Ionisation energy, electron affinity and band gap of films that contain oxygen

For each of 14 films that contain oxygen, the following table gives the ionisation energy, electron affinity and band gap as calculated with HSEsol in VASP. Before these calculations, the structures had been relaxed with PBE.

| crystal | crystal structure | film | ionisation energy (eV) | electron affinity (eV) | band gap (eV) |
|---|---|---|---|---|---|
| SnO2(001) | rutile | 6.5 Å | 8.27 | 6.05 | 2.225 |
| BaMgAg2O4(001) | – | 9 Å, Mg at the surface | 6.32 | 4.42 | 1.891 |
| ZrGeO4(100) | I-4m2 | 3.9 Å | 8.99 | 4.23 | 4.762 |
| InCuO2(11-20) | P6_3/mmc | 8.4 Å | 5.54 | 4.11 | 1.427 |
| Si5Te2O8(001) | – | 9 Å, Te at the surface | 6.31 | 3.89 | 2.425 |
| TiO2(001) | P4_2/mnm | 7.4 Å | 6.72 | 3.71 | 3.009 |
| HfTiO4(010) | P2_1/m | 3.6 Å | 8.98 | 3.60 | 5.382 |
| ZrTiO4(001) | P2/c | 10.3 Å | 7.27 | 3.50 | 3.777 |
| CuBiSeO(100) | P4/nmm | 4.0 Å | 4.57 | 3.41 | 1.156 |
| Al2O3(10-11) | R-3c | 4.0 Å | 8.36 | 3.38 | 4.981 |
| Bi2SeO2(101) | I4/mmm | 7.5 Å | 5.38 | 2.92 | 2.458 |
| MgO(110) | rock salt | 13.5 Å | 5.82 | 2.32 | 3.497 |
| HfO2(001) | rutile | 8.1 Å | 6.39 | 1.77 | 4.621 |
| NaLaO2(110) | I4_1/amd | 6.8 Å | 4.63 | 1.48 | 3.154 |

Of all entries, CuBiSeO(100) has the smallest band gap at 1.156 eV, whereas HfTiO4(010) reaches 5.382 eV, the largest band gap listed. There is a general tendency for the ionisation energy to be higher where the band gap is larger. An exception is MgO(110): its band gap (3.497 eV) is larger than that of SnO2(001) (2.225 eV), yet its ionisation energy, 5.82 eV, is lower than that of SnO2(001) (8.27 eV).